**Computed layer spacing, energy above the bulk and mean nearest-neighbour distance of sheets that contain nitrogen**

Calculations with MACE-MPA-0+D3(BJ) in MACE 0.3.16 supply the layer spacing, energy above the bulk and mean nearest-neighbour distance of 14 sheets that contain nitrogen, and the table collects the results.

\begin{tabular}{lrrrr}
\hline
crystal & form & layer spacing (Å) & energy above the bulk (J/m²) & mean nearest-neighbour distance (Å) \\
\hline
FeSn2C6N6 & 2 layers & 5.73 & 1.10 & 1.362 \\
BiAsN2F2 & 2 layers & 6.42 & 0.43 & 1.841 \\
Ga4N3Cl3 & 2 layers & 7.20 & 0.33 & 1.963 \\
Ti2BrN2Cl & 3 layers & 8.08 & 0.33 & 2.175 \\
HfTiN2Cl2 & 2 layers & 8.06 & 0.30 & 2.182 \\
TiBrN & 2 layers & 8.29 & 0.26 & 2.202 \\
ZrTiN2Cl2 & 2 layers & 8.08 & 0.30 & 2.214 \\
ScNbBr2N2 & 2 layers & 8.38 & 0.28 & 2.279 \\
ZrHf2TiBr4N4 & 2 layers & 8.56 & 0.22 & 2.280 \\
HfNCl & 2 layers & 9.20 & 0.38 & 2.316 \\
ZrHfN2Cl2 & 3 layers & 9.24 & 0.34 & 2.335 \\
ZrTiI2N2 & 2 layers & 9.45 & 0.31 & 2.342 \\
Hf2BrN2Cl & 2 layers & 9.41 & 0.30 & 2.345 \\
ZrBrN & 2 layers & 8.52 & 0.22 & 2.360 \\
\hline
\end{tabular}

ZrTiI2N2 stands out with a layer spacing of 9.45 Å, the largest in the table, while the layer spacing of FeSn2C6N6, at 5.73 Å, is the smallest. On the whole, the mean nearest-neighbour distance and the layer spacing rise together: where the mean nearest-neighbour distance is larger, the layer spacing is mostly larger too, with some exceptions. ZrBrN and ZrHfN2Cl2 run against this tendency. ZrBrN has the larger mean nearest-neighbour distance (2.360 Å against 2.335 Å), while its layer spacing of 8.52 Å is smaller than the 9.24 Å of ZrHfN2Cl2.